Computed minimum optical phonon frequency, bulk modulus and shear modulus for crystals that contain iron

The table lists the minimum optical phonon frequency, bulk modulus and shear modulus of 13 crystals that contain iron, calculated with PET-OMat-S in UPET 0.3.1.

```
crystal        structure  min. optical phonon at Γ (cm⁻¹)  bulk modulus (GPa)  shear modulus (GPa)
FeNi3B2             Fmm2                            99.40                 246                   97
FeCo4Ni4          I4/mmm                           164.00                 182                   86
FeNi2Pt3            Pmmm                            38.06                 180                   83
Fe3Co2              C2/m                           198.37                 175                   89
Fe2CoPt5          P4/mmm                            69.53                 174                   91
FeCo2Ni             Pmmm                           120.05                 174                   71
Fe5Ni3Pt2           P2/m                            80.43                 173                   84
ZnAl2FeNi2            Pm                           100.23                 155                   66
Nd2Fe3Ru3Si4        P2/m                            22.65                 143                   75
Mn2FeNi3            Pmmm                           112.50                 138                   62
MnFeNi2             Pmmm                           144.60                 129                   60
FeAg3         Cu3Au type                            99.35                  98                   16
FeBiI             Pmn2_1                            66.03                  66                   37
```

The highest minimum optical phonon frequency belongs to Fe3Co2 (198.37 cm⁻¹), the lowest to Nd2Fe3Ru3Si4 (22.65 cm⁻¹). The minimum optical phonon frequency varies without a discernible dependence on the bulk modulus. The bulk modulus of Fe3Co2, 175 GPa, is close to that of Fe2CoPt5, 174 GPa. Their minimum optical phonon frequencies, 198.37 cm⁻¹ and 69.53 cm⁻¹, are not. A mean minimum optical phonon frequency of 137.99 cm⁻¹ is found for the 4 crystals that contain cobalt, against 84.81 cm⁻¹ for all others.